Listed below are 10 copper-doped crystals. For each, the density of states near the Fermi level and substitution energy were obtained by calculation with r2SCAN in VASP 6.6.1.

| crystal | crystal structure | defect | DOS within 0.4 eV of the Fermi level (states/eV per atom) | substitution energy (eV) |
|---|---|---|---|---|
| PtSb2 | Pa-3 | Cu-doped, cell of 24 atoms | 0.230 | 2.2 |
| Al3Ni2 | P-3m1 | Cu-doped, cell of 45 atoms | 0.248 | 0.8 |
| CoNiPt2Si4 | Pm | Cu-doped, cell of 32 atoms | 0.252 | 1.4 |
| NbSiAs | P4/nmm | Cu-doped, cell of 24 atoms | 0.310 | 1.0 |
| In3Au4Sn3 | P3m1 | Cu-doped, cell of 30 atoms | 0.342 | 0.6 |
| Ba3Al3Ga2 | P6_3/mmc | Cu-doped, cell of 32 atoms | 0.413 | 1.0 |
| ThGaIr | P-62m | Cu-doped, cell of 27 atoms | 0.577 | 1.7 |
| LaZn | CsCl type | Cu-doped, cell of 32 atoms | 0.919 | 0.5 |
| Cr3Rh | Pm-3n | Cu-doped, cell of 32 atoms | 1.304 | 0.5 |
| TiCo2 | cubic Laves | Cu-doped, cell of 24 atoms | 1.309 | 0.4 |

The substitution energy ranges from 0.4 eV for Cu-doped TiCo2 to 2.2 eV for Cu-doped PtSb2. A higher density of states near the Fermi level goes, as a rule, with a lower substitution energy. Of Cu-doped ThGaIr and Cu-doped Al3Ni2, it is Cu-doped ThGaIr that has the higher density of states near the Fermi level (0.577 states/eV per atom, against 0.248 states/eV per atom for Cu-doped Al3Ni2). Its substitution energy, however, is higher: 1.7 eV against 0.8 eV. All defects considered are neutral. Their energies are given for exchange of atoms with the pure elements.